Computed band gap, volume per atom and density of crystals of three elements

The table lists the band gap, volume per atom and density of 12 crystals of three elements, calculated with revPBE in GPAW.

```
crystal	band gap (eV)	volume per atom (Å³)	density (g/cm³)
LiMgP (half-Heusler)	1.6	18.5	1.86
LiZnAs (half-Heusler)	0.5	18.3	4.46
Ga3As2P (P3m1)	0.4	23.5	4.59
NaSnN (P6_3mc)	0.9	18.4	4.68
CaSnO3 (cubic perovskite)	1.3	13.6	5.05
ScInO3 (R3c)	2.7	12.8	5.41
Al6CuIr (P-6m2)	0.0	15.9	5.45
YHSe (P-6m2)	1.6	16.9	5.52
CsHgSb (P6_3/mmc)	0.0	44.5	5.66
BaTiO3 (cubic perovskite)	1.7	13.3	5.81
Hg2TeSe (P3m1)	0.0	34.9	7.23
ScAuGe (P6_3mc)	0.0	19.4	8.97
```

In general, a larger volume per atom went together with a smaller band gap, although not in every case. The comparison of LiMgP with Al6CuIr ran counter to this: a volume per atom of 18.5 Å³ against 15.9 Å³ came with a band gap of 1.6 eV against 0.0 eV, so the band gap of LiMgP was larger. For LiMgP and LiZnAs, the volume per atom was almost equal (18.5 Å³ against 18.3 Å³), whereas the band gap differed clearly (1.6 eV against 0.5 eV). The mean volume per atom was 13.2 Å³ among the 3 crystals that contain oxygen and 23.4 Å³ among the others. The extremes of the volume per atom were 44.5 Å³ for CsHgSb and 12.8 Å³ for ScInO3.

Calculations with revPBE generally give band gaps below the measured ones.